Reading a table of elemental crystals: estimated Vickers hardness and volume per atom

Here 9 elemental crystals are set out with their estimated Vickers hardness and volume per atom. None of these figures is measured: each was computed with PET-MAD-S 1.6 in UPET.

| crystal | structure | estimated Vickers hardness (GPa) | volume per atom (Å³) |
|---|---|---|---|
| Ge | diamond | 5 | 23.0 |
| Ge | Ia-3 | 6 | 21.2 |
| Ge | P4_32_12 | 6 | 20.8 |
| Ge | R-3 | 6 | 20.9 |
| Si | Cmcm | 7 | 21.8 |
| Si | P6_3/mmc | 8 | 20.2 |
| Si | diamond | 8 | 20.2 |
| Si | Ia-3 | 10 | 18.4 |
| C | P6_3/mmc | 75 | 5.6 |

Of all the crystals listed, C has the highest estimated Vickers hardness (75 GPa) and Ge (diamond) the lowest (5 GPa). The volume per atom and the estimated Vickers hardness broadly move in opposite directions: the crystals with a larger volume per atom are, for the most part, those with a lower estimated Vickers hardness. Compare Si (Cmcm) with Ge (P4_32_12): Si (Cmcm) has the larger volume per atom, 21.8 Å³ as against 20.8 Å³, and yet its estimated Vickers hardness (7 GPa) is higher than that of Ge (P4_32_12) (6 GPa).